Defect formation energy, maximum shift of a host atom and density of states near the Fermi level for a set of point defects in crystals that contain germanium

The defect formation energy, maximum shift of a host atom and density of states near the Fermi level of 10 point defects in crystals that contain germanium were computed with GPAW, using PBE, and are shown in the following table.

```
crystal,crystal structure,defect,defect formation energy (eV),max. shift of a host atom (Å),DOS within 0.4 eV of the Fermi level (states/eV per atom)
Hf3Ge2,P4/mbm,"B interstitial, cell of 31 atoms",-0.1,0.37,0.56
TaGe2,P6_222,"H interstitial, cell of 28 atoms",0.9,0.19,0.33
Ge3C,P3m1,"Ge vacancy (next to 3 C), cell of 35 atoms",1.0,0.57,0.20
Ge7Sn,Pmm2,"Ge-on-Sn antisite, cell of 32 atoms",-0.1,0.13,0.06
VGe3,Pm-3n,"V vacancy, cell of 31 atoms",0.8,0.01,0.67
Si4Ge11C,Pm,"Si vacancy (site 1 of 4), cell of 31 atoms",2.0,0.25,0.19
Ge3Sn,P-4m2,"Sn interstitial, cell of 33 atoms",2.6,1.72,0.14
Si2GeC,P3m1,"Si-on-C antisite (site 1 of 3), cell of 36 atoms",-0.6,0.31,0.17
Si4Ge4SnC,Cm,"Si-on-Ge antisite (site 2 of 4), cell of 30 atoms",0.0,0.05,0.11
WSiGe,Fmm2,"Si-on-Ge antisite (next to 1 Ge, 4 Si and 5 W), cell of 27 atoms",-0.6,0.03,0.21
```

In this table, the maximum shift of a host atom and the density of states near the Fermi level show no clear relation. We treat the defects as neutral, and the energies given are for exchange of atoms with the pure elements.